# Point defects in crystals that contain oxygen compared by maximum atomic spin moment and maximum gap near the Fermi level

Each row of the table belongs to one of 9 point defects in crystals that contain oxygen and gives maximum atomic spin moment and maximum gap near the Fermi level, calculated with MS2 in VASP 6.6.1. The crystal structures were relaxed beforehand with another method, r2SCAN.

```
crystal     crystal structure                                      defect  max. spin moment of an atom (μB)  max. gap near the Fermi level (eV)
CaCO3                    R-3c                Ca vacancy, cell of 39 atoms                             0.148                               5.508
ScAlO3                    R3c                                      25% Zr                             0.516                               4.884
Hf2SiGeO8                 I-4  Hf vacancy (site 1 of 2), cell of 23 atoms                             0.624                               2.968
Ba3ZrTi2O9               Amm2  Ba vacancy (site 1 of 2), cell of 29 atoms                             0.235                               2.720
Zr3HfO8                  Pmm2                                     6.25% N                             0.535                               1.902
Ca2SnO4                  Pbam                   C-doped, cell of 56 atoms                             0.782                               1.630
Na2SO4                   Fddd                  Pt-doped, cell of 28 atoms                             0.764                               1.257
BaSr2Ti3O9              P-3m1  Ti vacancy (site 1 of 2), cell of 29 atoms                             0.558                               1.032
MgCr4CoO8               F-43m                                     6.25% N                             2.857                               0.639
```

As a rule, a larger maximum atomic spin moment goes with a smaller maximum gap near the Fermi level in this table. Compare the Hf vacancy in Hf2SiGeO8 with Zr3HfO8 with 6.25% N: the Hf vacancy in Hf2SiGeO8 has the larger maximum atomic spin moment, 0.624 μB against 0.535 μB, and still its maximum gap near the Fermi level (2.968 eV) is larger than that of Zr3HfO8 with 6.25% N (1.902 eV). At the top of the range, the Ca vacancy in CaCO3 reaches a maximum gap near the Fermi level of 5.508 eV. At the bottom stands MgCr4CoO8 with 6.25% N with 0.639 eV.